Values of work function and density of states near the Fermi level for films that contain silicon

The table lists 8 films that contain silicon together with their work function and density of states near the Fermi level. All values were calculated with vdW-DF in SIESTA. Before these calculations, each structure had been relaxed with PBE.

| crystal | crystal structure | film | work function (eV) | DOS within 0.2 eV of the Fermi level (states/eV per atom) |
|---|---|---|---|---|
| ZrHfSi2(100) | P2_1/m | 10.6 Å | 3.44 | 0.5 |
| Ta2VSi6(001) | C222 | 19.6 Å | 3.95 | 0.6 |
| TiPdSi2(100) | Pmn2_1 | 7.8 Å | 4.44 | 0.6 |
| MoSiC2(11-20) | P3m1 | 6.2 Å | 4.58 | 0.4 |
| Co2NiSiGe(11-20) | P-6m2 | 7.6 Å | 4.59 | 1.1 |
| PdPtSi2(010) | Pmc2_1 | 18.3 Å | 4.64 | 0.4 |
| CoIrSi4(101) | P4/mmm | 6.4 Å | 5.03 | 0.5 |
| CoSi2(111) | fluorite | 9.3 Å | 5.15 | 0.7 |

The density of states near the Fermi level and the work function show no clear relation in this table. For the work function, the two ends of the range are CoSi2(111) and ZrHfSi2(100). CoSi2(111) sits at the top with 5.15 eV, and ZrHfSi2(100) sits at the bottom with 3.44 eV.